The density and formation energy in the following table were computed in UPET with PET-MAD-S 1.6, for 14 crystals of space group P3m1 that contain phosphorus. The mean atomic mass in the table is not a result of the calculations. It follows directly from the formula.

| crystal | density (g/cm³) | formation energy (eV/atom) | mean atomic mass (u) |
|---|---|---|---|
| AlIn2P3 | 4.04 | -0.4688 | 58.3 |
| Ga2AsP | 4.74 | -0.4719 | 61.3 |
| AlGa3Sb2P2 | 4.60 | -0.3433 | 67.7 |
| MgGeP2 | 2.92 | -0.2541 | 39.7 |
| GaIn5SbP5 | 4.87 | -0.3117 | 76.7 |
| LuZnAgP2 | 7.31 | -0.7642 | 82.0 |
| TaNbP2 | 7.12 | -0.1864 | 84.0 |
| ScAl2BP4 | 2.47 | -0.4791 | 29.2 |
| AlGaSbP | 4.18 | -0.2984 | 62.4 |
| Ga2BP3 | 3.90 | -0.2947 | 40.5 |
| Ga3AsP2 | 4.55 | -0.4875 | 57.7 |
| K2Ge2SbP | 3.64 | -0.3438 | 62.7 |
| InB2P3 | 3.95 | -0.0894 | 38.2 |
| Al2GaAs2P | 3.82 | -0.5890 | 50.8 |

The formation energy ranges from -0.7642 eV/atom for LuZnAgP2 to -0.0894 eV/atom for InB2P3. Knowing the formation energy of one of these crystals doesn't tell you much about its density. ScAl2BP4 and Ga3AsP2 have nearly the same formation energy (-0.4791 eV/atom and -0.4875 eV/atom), but clearly different densities: 2.47 g/cm³ against 4.55 g/cm³.